### Fermi velocities computed for a set of crystals of the Cu3Au type

We ran SCAN calculations in GPAW on 14 crystals of the Cu3Au type and collected their Fermi velocities in the table below. The atomic positions and cell shapes used here were obtained earlier with PBEsol. The mean atomic mass column is taken from the formula, not from any of the runs.

```
crystal	mean atomic mass (u)	mean Fermi velocity (×10⁵ m/s)
LiGa3	54.0	13.51
NbZn3	72.3	5.82
Al3Ag	47.2	12.97
InAg3	109.6	12.89
CuAu3	163.6	8.46
Mg3Cd	46.3	10.52
Cu3Au	96.9	8.66
MnZn3	62.8	6.56
NiMo3	86.6	5.45
TiZn3	61.0	3.91
Cu3Pt	96.4	6.12
NiW3	152.6	5.52
Fe3Ni	56.6	3.38
VZn3	61.8	4.00
```

In this table, the Fermi velocity and the mean atomic mass show no clear relation to each other. The 3 crystals that contain nickel have a mean Fermi velocity of 4.78 ×10⁵ m/s. The others average 8.49 ×10⁵ m/s.